**Distance to the site's neighbours and change in volume per atom of point defects in crystals that contain copper**

For 11 point defects in crystals that contain copper, the distance to the site's neighbours and change in volume per atom given here were computed at the r2SCAN level using the unnamed plane-wave code.

\begin{tabular}{lrrrr}
\hline
crystal & crystal structure & defect & mean distance to neighbours (Å) & change in volume (\%) \\
\hline
CuSbS2 & Pnma & 25\% Ti & 2.39 & 1.1 \\
BaCu & P6\_3/mmc & 6.25\% Pd & 2.64 & 0.2 \\
CuAsS & Pnma & Ni-doped, cell of 24 atoms & 2.21 & -1.1 \\
CuAu & P4/mmm & Ag-doped, cell of 32 atoms & 2.75 & -0.1 \\
Rb5CuSe3 & P-62m & Sb-doped, cell of 27 atoms & 2.50 & 2.7 \\
CuBS2 & I-42d & 10\% Zn & 2.31 & 0.5 \\
GaCuTe2 & I-42d & 10\% Ge & 2.76 & 0.8 \\
La2Al7Cu & P4mm & 25\% Ba & 3.48 & 2.3 \\
ThCu2 & P6/mmm & 8.33\% Co & 2.55 & -0.2 \\
InCuTe2 & I-42d & 12.5\% Bi & 2.75 & 0.7 \\
SrCuO2 & P4/mmm & 25\% Sb & 2.06 & 5.8 \\
\hline
\end{tabular}

No clear relation between the change in volume per atom and the distance to the site's neighbours is apparent in this table. The 3 crystals that contain sulfur have a mean distance to the site's neighbours of 2.30 Å, compared with 2.69 Å for the others. The distance to the site's neighbours is largest for La2Al7Cu with 25% Ba and smallest for SrCuO2 with 25% Sb, with values of 3.48 Å and 2.06 Å respectively.